## Table of lattice parameter a and maximum zone-centre phonon frequency without LO shift for crystals with the wurtzite structure

Listed here are 12 crystals with the wurtzite structure together with their lattice parameter a and maximum zone-centre phonon frequency without LO shift, which were obtained from PET-OMAD-S+D3(BJ) calculations in UPET.

| crystal | a (Å) | max. phonon at Γ, no LO shift (cm⁻¹) |
|---|---|---|
| InSb | 4.54 | 182.44 |
| CdSe | 4.25 | 195.44 |
| InAs | 4.25 | 218.73 |
| GaSb | 4.25 | 224.90 |
| InP | 4.11 | 336.99 |
| AlAs | 3.97 | 365.03 |
| GaAs | 3.95 | 266.05 |
| InN | 3.52 | 571.13 |
| GaN | 3.17 | 690.23 |
| AlN | 3.10 | 727.19 |
| BeO | 2.68 | 876.04 |
| BN | 2.53 | 1139.34 |

In most cases, a larger lattice parameter a goes together with a lower maximum zone-centre phonon frequency without LO shift. This does not hold for InP compared with GaAs. With a larger lattice parameter a, 4.11 Å versus 3.95 Å, InP nonetheless has a higher maximum zone-centre phonon frequency without LO shift, 336.99 cm⁻¹ versus 266.05 cm⁻¹. In AlAs 3.97 Å, GaAs 3.95 Å, InAs 4.25 Å, only one element changes, moving down its group, yet the lattice parameter a neither rises nor falls all the way.